## Table of elastic constant C13 and longitudinal speed of sound for crystals that contain zinc

The table lists the elastic constant C13 and longitudinal speed of sound of 12 crystals that contain zinc, calculated with SevenNet-l3i5 in SevenNet. The mean atomic mass column is derived from the formula, not from the calculations.

```
crystal      structure  C13 (GPa)  longitudinal speed of sound (km/s)  mean atomic mass (u)
ZnGeH6             R-3         19                                3.87                  18.0
MgZnO2             R3m         75                                6.59                  30.4
Zn4SiGeO8          I-4        107                                6.16                  35.0
CaZn5O6          P-4m2        107                                5.54                  38.6
Zn5CoO6           P3m1         99                                5.74                  40.2
CaZnSn2O6           R3         58                                5.45                  43.9
Zn2SiGeP4          I-4         57                                5.62                  44.4
Zn2Fe3Co3C2       P4mm        139                                5.78                  49.9
ZnCd4O5           R-3m        103                                4.91                  59.5
Zn5Hg2TeS6         R3m         40                                3.93                  74.9
ZnCd5Se3S3        P3m1         36                                3.77                  80.0
Mg2Zn2AgAu       P-6m2         43                                3.25                  80.7
```

On the whole, the elastic constant C13 tends to be higher where the longitudinal speed of sound is higher. MgZnO2 and CaZn5O6 run against this trend. The longitudinal speed of sound of MgZnO2 is higher (6.59 km/s versus 5.54 km/s), while its elastic constant C13 is lower (75 GPa versus 107 GPa). Another exception is Zn2SiGeP4, whose longitudinal speed of sound of 5.62 km/s is higher than the 4.91 km/s of ZnCd4O5, while its elastic constant C13 of 57 GPa is nonetheless lower than that of ZnCd4O5, which is 103 GPa. The 6 crystals that contain oxygen have a mean longitudinal speed of sound of 5.73 km/s. For the remainder the mean is 4.37 km/s. The highest longitudinal speed of sound here belongs to MgZnO2 (6.59 km/s), and the lowest to Mg2Zn2AgAu (3.25 km/s). A similar longitudinal speed of sound does not guarantee a similar elastic constant C13: CaZn5O6 and CaZnSn2O6 have a longitudinal speed of sound of 5.54 km/s and 5.45 km/s, but an elastic constant C13 of 107 GPa and 58 GPa.